**Table of effective electron mass and effective hole mass for crystals of four elements**

The 16 crystals of four elements in the table come with their effective electron mass and effective hole mass. These are PBEsol+D3 results from SIESTA 5.4.2. We did not relax the structures again here. They had already been relaxed with PBEsol. The mean atomic mass is not a calculated result. It follows from the formula.

```
crystal,structure,mean atomic mass (u),electron mass (mₑ),hole mass (mₑ)
AlGa5As4P2,R3,61.4,0.108,0.18
Cs2Ge2Br3Cl3,P-4m2,75.7,0.091,0.04
Cs2Sn2Br3Cl3,P-4m2,84.9,0.092,0.04
Cs2Pb2Br3Cl3,P-4m2,102.6,0.215,0.15
LaAl2BiO6,P4/nbm,49.8,0.588,1.00
Mg4TeSeS2,R3m,46.0,0.217,0.45
MgCdHgTe3,P3m1,120.0,0.052,0.13
SiGe2SnO8,Immm,35.0,0.253,1.34
Si4GeSn3C8,R3m,39.8,0.311,0.45
Sr3LiAsO6,R-3c,40.1,0.444,1.98
AlGaInAs3,Cm,72.7,0.047,0.11
MgZn2Cd3Te6,P3m1,104.8,0.089,0.27
MgCdSn2O6,R3,47.0,0.218,2.17
Al3In3As4P2,Cm,65.6,0.079,0.18
MgZnSiO4,I2_12_12_1,26.0,0.366,3.17
CsRbPb2I6,Pmn2_1,139.4,0.489,0.77
```

5 crystals in the table contain oxygen. Their mean effective hole mass is 1.93 mₑ, compared with 0.25 mₑ for the remaining ones. The effective electron mass tends to follow the effective hole mass. Higher values of one mostly come with higher values of the other. Compare MgCdSn2O6 (effective hole mass 2.17 mₑ, effective electron mass 0.218 mₑ) with CsRbPb2I6 (effective hole mass 0.77 mₑ, effective electron mass 0.489 mₑ). Here the crystal with the larger effective hole mass has the smaller effective electron mass. Likewise, MgZn2Cd3Te6 and Cs2Pb2Br3Cl3 do not follow the tendency. The effective hole mass is larger for MgZn2Cd3Te6 (0.27 mₑ) than for Cs2Pb2Br3Cl3 (0.15 mₑ). The effective electron mass of MgZn2Cd3Te6 is nonetheless smaller (0.089 mₑ vs. 0.215 mₑ).